### Table: lattice parameter a, transverse speed of sound and elastic constant C13 of crystals of space group P6_3/mcm

Runs in UPET with PET-OMAD-S gave the lattice parameter a, transverse speed of sound and elastic constant C13 of the 7 crystals of space group P6_3/mcm listed in the table.

| crystal | a (Å) | transverse speed of sound (km/s) | C13 (GPa) |
|---|---|---|---|
| Ca5Bi3 | 9.15 | 2.10 | 15.97 |
| Sr6GaAs5 | 7.76 | 2.19 | 16.68 |
| Sr6GaP5 | 7.58 | 2.60 | 21.55 |
| Hf3Ti2Si3 | 7.67 | 2.93 | 46.12 |
| Ti2Nb3Si3 | 7.48 | 3.04 | 70.73 |
| Zr3Nb2Al3 | 8.15 | 2.73 | 72.45 |
| Hf3Nb2Al3 | 8.05 | 2.38 | 77.01 |

A higher transverse speed of sound tended to go with a smaller lattice parameter a in this table. One case ran the other way: Zr3Nb2Al3, with the higher transverse speed of sound (2.73 km/s against 2.19 km/s for Sr6GaAs5), had a lattice parameter a of 8.15 Å, larger than the 7.76 Å of Sr6GaAs5. At the top of the range for transverse speed of sound stood Ti2Nb3Si3 with 3.04 km/s, and at the bottom stood Ca5Bi3 with 2.10 km/s.